### Minimum direct gap and mean nearest-neighbour distance calculated for sheets that contain germanium

The table below lists the minimum direct gap and mean nearest-neighbour distance of 12 sheets that contain germanium, all calculated with PBE in VASP.

| crystal | minimum direct gap (eV) | mean nearest-neighbour distance (Å) |
|---|---|---|
| GeBi2Te3Se | 0.88 | 3.01 |
| GeSn3Te4 | 0.54 | 2.97 |
| GeSn3Se4 | 1.11 | 2.76 |
| Pt3GeSe4 | 0.24 | 2.50 |
| GeSn2SeS5 | 1.34 | 2.50 |
| GeSeS | 0.71 | 2.49 |
| GeSnS2 | 1.86 | 2.47 |
| Si4Ge2As3P3 | 1.79 | 2.34 |
| Ge2IN | 1.02 | 2.19 |
| Ge2BrN | 1.15 | 2.16 |
| Ge3SnO4 | 2.90 | 1.97 |
| GeO2 | 3.24 | 1.79 |

Crystals with a larger mean nearest-neighbour distance tend to have a smaller minimum direct gap, though the rule is not without exceptions. GeBi2Te3Se is an exception: its mean nearest-neighbour distance is larger than that of Pt3GeSe4 (3.01 Å against 2.50 Å), yet its minimum direct gap is larger, 0.88 eV against 0.24 eV. Among the 5 crystals that contain selenium, the mean minimum direct gap is 0.86 eV. The remaining crystals have a mean of 1.79 eV.